This table holds calculated density and volume per atom for 9 crystals that contain oxygen. The method is MACE-MPA-0, and the program is MACE 0.3.16. The column with the mean atomic mass needs no calculation. The formula fixes it.

```
crystal     structure  mean atomic mass (u)  density (g/cm³)  volume per atom (Å³)
GeO2         fluorite                  34.9            6.209                 9.328
ZrTiO4         I4_1/a                  33.8            5.016                11.207
MgAlNO         Pmc2_1                  20.3            2.975                11.344
HfSiO4          I-4m2                  45.1            6.526                11.474
TiAl2Bi3O9     P4/mmm                  58.2            8.415                11.481
HfSn3O8         P-4m2                  55.2            7.903                11.602
LaRu2BiO6         R32                  64.6            8.551                12.545
Ta3VO10            Pm                  53.8            6.496                13.764
BaZrCuO4         I4mm                  50.9            6.030                14.009
```

The volume per atom ranges from 9.328 Å³ for GeO2 up to 14.009 Å³ for BaZrCuO4. Crystals with a higher mean atomic mass mostly have a larger volume per atom too.

BaZrCuO4 and TiAl2Bi3O9 are one counterexample. The mean atomic mass of TiAl2Bi3O9 (58.2 u) is higher than that of BaZrCuO4 (50.9 u), but the volume per atom of TiAl2Bi3O9 (11.481 Å³) is smaller than that of BaZrCuO4 (14.009 Å³). A further exception is GeO2 compared with MgAlNO. By mean atomic mass, GeO2 comes out ahead with 34.9 u against 20.3 u. Its volume per atom is nonetheless smaller, 9.328 Å³ against 11.344 Å³.